### Table of densities of states near the Fermi level for crystals of three elements

Here we list densities of states near the Fermi level for 15 crystals of three elements. The calculations used r2SCAN and were run in the unnamed plane-wave code. Structure relaxation was done with PBEsol prior to the calculations listed here. The column for mean atomic mass is taken from the formula. No calculation was needed for it.

```
crystal           mean atomic mass (u)  DOS within 0.2 eV of the Fermi level (states/eV per atom)
FeNiB2 (P2_1/m)                   34.0                                                      0.322
TiMnB (Fmmm)                      37.9                                                      0.685
CoNiSi2 (Pmn2_1)                  43.4                                                      0.308
YCo2Si2 (I4/mmm)                  52.6                                                      0.430
InCuO2 (R3m)                      52.6                                                      0.352
Fe5CoNi2 (Cmm2)                   56.9                                                      0.635
HfVN2 (P-6m2)                     64.4                                                      0.623
Cs2NF (Imm2)                      74.7                                                      1.325
Si2Ge3Pb (Imm2)                   80.2                                                      0.036
Ni6PtRu (Pmm2)                    81.0                                                      1.179
ZrHfSi2 (P2_1/m)                  81.5                                                      0.213
Cd4As2S (P3m1)                    90.2                                                      0.063
LuPdGe (P6_3mc)                  118.0                                                      0.495
In2AuSb2 (C2/c)                  134.0                                                      0.341
In2Au3Sb5 (R3m)                  142.9                                                      0.559
```

The highest density of states near the Fermi level belongs to Cs2NF (1.325 states/eV per atom). The lowest density of states near the Fermi level belongs to Si2Ge3Pb (0.036 states/eV per atom). Knowing the density of states near the Fermi level of a crystal here does not help predict its mean atomic mass.